**Point defects in crystals that contain oxygen: change in volume per atom and distance to the site's neighbours**

Here are change in volume per atom and distance to the site's neighbours of 13 point defects in crystals that contain oxygen. Every number comes from a CHGNet 0.3.0 calculation in the chgnet package.

| crystal | crystal structure | defect | change in volume (%) | mean distance to neighbours (Å) |
|---|---|---|---|---|
| SrCeO3 | P3m1 | K-doped, cell of 30 atoms | 1.619 | 2.82 |
| LaYO3 | P3m1 | 25% Ca | 0.969 | 2.34 |
| CdH2O2 | Cm | Mg-doped, cell of 30 atoms | -3.641 | 2.16 |
| LiNbO3 | R3c | 12.5% Ru | 0.048 | 2.14 |
| BiFeO3 | R3c | Mn-doped, cell of 30 atoms | 0.257 | 2.08 |
| IrWO4 | Cmmm | Cr-doped, cell of 24 atoms | -1.796 | 2.03 |
| SrTiO3 | cubic perovskite | Mo-doped, cell of 40 atoms | 1.228 | 2.03 |
| MgZnO2 | Pmn2_1 | Li-doped, cell of 32 atoms | -0.016 | 2.03 |
| LiTaO3 | R3c | W-doped, cell of 40 atoms | -0.383 | 2.01 |
| BeO | wurtzite | 4.17% P | 5.401 | 1.96 |
| HfO2 | P4_2/nmc | 6.25% Co | 0.093 | 1.83 |
| WO3 | P-42_1m | 8.33% N | 1.203 | 1.81 |
| SiO2 | Ima2 | 4.17% N | 1.067 | 1.67 |

Sorted by distance to the site's neighbours, the change in volume per atom values are scattered without a clear pattern. Mg-doped CdH2O2 and LiNbO3 with 12.5% Ru have nearly the same distance to the site's neighbours (2.16 Å and 2.14 Å) but clearly different change in volume per atom (-3.641 % and 0.048 %). Distance to the site's neighbours ranges from 1.67 Å for SiO2 with 4.17% N to 2.82 Å for K-doped SrCeO3.